**Crystals of two elements: band gap, birefringence and electronic permittivity**

The band gap, birefringence and electronic permittivity listed here for 6 crystals of two elements are calculated values (r2SCAN+D3(BJ)-ATM, the unnamed code). Relaxation of the structures had been done earlier, with r2SCAN. The mean atomic mass is taken from the formula, not computed.

| crystal | mean atomic mass (u) | band gap (eV) | birefringence, extraordinary less ordinary index | electronic relative permittivity |
|---|---|---|---|---|
| La2O3 (P-3m1) | 65.2 | 4.23 | -0.03 | 4.448 |
| BeTe (zinc blende) | 68.3 | 2.38 | 0.00 | 6.882 |
| MgF2 (rutile) | 20.8 | 8.07 | 0.01 | 1.952 |
| SiO2 (rutile) | 20.0 | 6.53 | 0.05 | 3.252 |
| HfO2 (rutile) | 70.2 | 4.53 | 0.12 | 4.375 |
| Al4C3 (R-3m) | 20.6 | 1.71 | 0.20 | 7.238 |

Ordered by electronic permittivity, the crystals appear in exactly the reverse order of that by band gap. The highest electronic permittivity belongs to Al4C3, at 7.238, and the lowest electronic permittivity to MgF2, at 1.952.